**Films that contain gallium: band gap, ionisation energy and electron affinity**

The band gap, ionisation energy and electron affinity given here for 9 films that contain gallium come from LDA calculations in GPAW. Before these calculations, each structure was relaxed with r2SCAN.

| crystal | crystal structure | film | band gap (eV) | ionisation energy (eV) | electron affinity (eV) |
|---|---|---|---|---|---|
| GaInF6(11-20) | R-3 | 12.9 Å | 3.10 | 9.959 | 6.9 |
| Ga3AlN4(010) | Cm | 7.9 Å | 1.95 | 6.042 | 4.1 |
| Ga4InP5(010) | Cm | 5.8 Å | 0.45 | 5.595 | 5.1 |
| GaBP2(11-20) | R3m | 7.1 Å | 0.74 | 5.583 | 4.8 |
| GaInP2(11-20) | R3m | 10.0 Å | 0.99 | 5.433 | 4.4 |
| GaAlAs2(11-20) | P3m1 | 12.0 Å | 1.19 | 5.303 | 4.1 |
| Al2GaSb3(11-20) | P3m1 | 8.7 Å | 0.73 | 4.982 | 4.3 |
| GaAs(001) | Pa-3 | 10.6 Å | 0.60 | 4.923 | 4.3 |
| Ga3Sb2As(100) | I-4m2 | 8.5 Å | 0.40 | 4.782 | 4.4 |

The largest band gap belongs to GaInF6(11-20) (3.10 eV), the smallest band gap to Ga3Sb2As(100) (0.40 eV). As a rule, the band gap is larger where the ionisation energy is higher. Ga4InP5(010) is an exception: its ionisation energy is higher than that of GaAlAs2(11-20) (5.595 eV against 5.303 eV), yet its band gap is smaller (0.45 eV against 1.19 eV).